Here we look at 6 films with (11-20) faces that contain sulfur. Their mean nearest-neighbour distance, surface energy, ionisation energy and electron affinity, as listed below, are results of calculations with LDA, performed in Quantum ESPRESSO.

| crystal | crystal structure | film | mean nearest-neighbour distance (Å) | surface energy (J/m²) | ionisation energy (eV) | electron affinity (eV) |
|---|---|---|---|---|---|---|
| MgZn3CdS5(11-20) | R3m | 5.8 Å | 2.279 | 0.62 | 6.26 | 3.8 |
| Zn5Se2S3(11-20) | R3m | 7.6 Å | 2.278 | 0.54 | 6.08 | 3.8 |
| ZnS(11-20) | R3m | 3.7 Å | 2.214 | 0.53 | 6.37 | 3.4 |
| CdHgSeS(11-20) | R3m | 8.4 Å | 2.491 | 0.37 | 5.75 | 4.8 |
| Cd5Te4S(11-20) | R3m | 6.7 Å | 2.658 | 0.36 | 5.50 | 4.1 |
| Hg3TeS2(11-20) | P3m1 | 6.4 Å | 2.520 | 0.28 | 5.44 | 4.7 |

There is a general tendency for the ionisation energy to be lower where the electron affinity is larger. The trend does not hold for CdHgSeS(11-20) and Cd5Te4S(11-20). Although the electron affinity of CdHgSeS(11-20) is larger (4.8 eV compared with 4.1 eV), its ionisation energy of 5.75 eV is higher than the 5.50 eV of Cd5Te4S(11-20). The 3 crystals that contain zinc have a mean electron affinity of 3.7 eV, while the others have a mean of 4.5 eV.